This table covers 13 point defects in crystals that contain germanium. The change in volume per atom and distance to the site's neighbours shown for each were computed with MACE-MPA-0, and the runs were done in MACE.

| crystal | crystal structure | defect | change in volume (%) | mean distance to neighbours (Å) |
|---|---|---|---|---|
| SiGeO4 | Cmmm | Ag-doped, cell of 24 atoms | 5.30 | 2.0334 |
| V3Ge | Pm-3n | 16.7% Mo | 3.32 | 2.7729 |
| SiGeN2O | Cm | Cl-doped, cell of 30 atoms | 2.87 | 2.1861 |
| MnNiGe | P6_3/mmc | 8.33% Au | 2.53 | 2.7252 |
| CdGeP2 | I-42d | Cl-doped, cell of 32 atoms | 2.01 | 2.7931 |
| SnGeSiC | R3m | Bi-doped, cell of 28 atoms | 1.20 | 2.4503 |
| MgGeN2 | Pna2_1 | C-doped, cell of 32 atoms | 0.63 | 2.0229 |
| ZnGeO3 | R-3 | Ga-doped, cell of 40 atoms | 0.26 | 2.0071 |
| SiGe2Sn | P3m1 | 12.5% As, +2% biaxial strain in the (0001) plane | -0.03 | 2.6312 |
| SiGe | P3m1 | P-doped, cell of 24 atoms | -0.90 | 2.4011 |
| FeCo2Ge | Heusler | 25% Ni | -0.95 | 2.4817 |
| SiGe6C | P3m1 | P-doped, cell of 32 atoms | -1.29 | 2.3626 |
| Ge3Sn | P3m1 | 11.1% P | -1.68 | 2.5360 |

In this table there is no clear relation between the change in volume per atom and the distance to the site's neighbours. Of all the crystals listed, Cl-doped CdGeP2 has the largest distance to the site's neighbours (2.7931 Å) and Ga-doped ZnGeO3 the smallest (2.0071 Å). Averaged over the 3 crystals that contain oxygen, the distance to the site's neighbours is 2.0755 Å. For the rest of the table it is 2.5177 Å.